### Defect formation energy and maximum gap near the Fermi level for a set of point defects in crystals that contain antimony

Below are calculated values of the defect formation energy and maximum gap near the Fermi level for 14 point defects in crystals that contain antimony. The method is PBE, and the program is GPAW.

| crystal | crystal structure | defect | defect formation energy (eV) | max. gap near the Fermi level (eV) |
|---|---|---|---|---|
| Al6SbAs4P | P3m1 | P-on-Sb antisite, cell of 48 atoms | −1.16 | 0.84 |
| Al3Ga2Sb5 | Cm | Al-on-Ga antisite (site 2 of 2), cell of 30 atoms | −0.02 | 0.70 |
| Bi2Sb2Te3Se3 | – | Te-on-Se antisite (next to 3 Bi and 3 Sb), sheet, cell of 20 atoms | 0.34 | 0.82 |
| Al2SbAs | P-4m2 | Sb-on-As antisite, cell of 32 atoms | 0.61 | 1.05 |
| Sb2Te3 | – | Te-on-Sb antisite, sheet, cell of 35 atoms | 0.77 | 0.51 |
| AlNi2SbO6 | R3 | Ni vacancy (site 1 of 2), cell of 39 atoms | 1.04 | 0.72 |
| InBi2SbTe6 | – | Te vacancy (next to 2 Bi and 1 In), sheet, cell of 19 atoms | 1.14 | 0.22 |
| Sb4Te3S3 | – | Te vacancy (site 2 of 3), sheet, cell of 19 atoms | 1.24 | 0.28 |
| Al2In2Sb3As | Pmm2 | As-on-Al antisite (next to 2 As and 2 Sb), cell of 32 atoms | 1.31 | 0.42 |
| GeSb2Te3Se | – | Te vacancy (next to 3 Ge and 3 Sb), sheet, cell of 27 atoms | 1.42 | 0.41 |
| AlSb | Cmc2_1 | Sb-on-Al antisite, +1.2% biaxial strain in the (11-20) plane, cell of 32 atoms | 1.76 | 0.41 |
| Bi3SbTe6 | – | Bi vacancy (site 1 of 3), sheet, cell of 19 atoms | 1.92 | 0.70 |
| Al6SbAs5 | P3m1 | As interstitial, cell of 37 atoms | 2.66 | 0.28 |
| AlGa2SbAs2 | Imm2 | As vacancy (next to 4 Ga), cell of 29 atoms | 3.10 | 0.22 |

The defect formation energy and the maximum gap near the Fermi level tend to move in opposite directions. Where the defect formation energy is higher, the maximum gap near the Fermi level is mostly smaller. The tendency fails for the Bi vacancy in Bi3SbTe6 and the Te vacancy in InBi2SbTe6. Of the two, the Bi vacancy in Bi3SbTe6 has the higher defect formation energy, with 1.92 eV against 1.14 eV. But the maximum gap near the Fermi level of the Bi vacancy in Bi3SbTe6 is larger: 0.70 eV against 0.22 eV.

Only neutral defects are considered. Atoms removed or added are exchanged with the pure elements.